# Computed values of Debye temperature and Young's modulus for crystals that contain selenium

This table presents the Debye temperature and Young's modulus of 16 crystals that contain selenium. The values were computed with MACE-MPA-0 using MACE.

| crystal | structure | elastic Debye temperature (K) | Young's modulus (GPa) |
|---|---|---|---|
| Sb4Te3Se3 | C2/m | 145.9 | 28.42 |
| AlAgSeS | R3m | 182.4 | 28.89 |
| Tl2CdSe2O6 | R-3m | 183.4 | 36.66 |
| Cd8Te3Se2S3 | Pm | 175.2 | 37.55 |
| Mg3Cd2Te2Se3 | R3m | 194.0 | 37.67 |
| MgCd2Se2S | P2_1 | 205.8 | 40.86 |
| LaTlSeS | R3m | 183.8 | 46.99 |
| Pb5Te4Se | R-3m | 166.0 | 53.11 |
| MgPb2Se2S | Immm | 209.6 | 60.01 |
| Cd4TeSe2S | Pmmm | 215.4 | 60.19 |
| GePb2Se2S | Immm | 205.6 | 62.01 |
| Zn6TeSe3S2 | P3m1 | 260.2 | 62.59 |
| PdSnSe | P2_13 | 217.1 | 68.00 |
| Pd4SeO3 | I-42m | 252.2 | 72.87 |
| Ta4FeTe4Se4 | F-43m | 211.0 | 74.30 |
| Mg4Se3S | Pm-3m | 411.6 | 106.48 |

The Young's modulus ranges from 28.42 GPa for Sb4Te3Se3 to 106.48 GPa for Mg4Se3S. A higher Debye temperature is usually accompanied by a higher Young's modulus in this table. Not every pair follows the trend. Tl2CdSe2O6, whose Debye temperature is higher than that of Pb5Te4Se (183.4 K versus 166.0 K), has a Young's modulus of 36.66 GPa, which is lower than the 53.11 GPa found for Pb5Te4Se.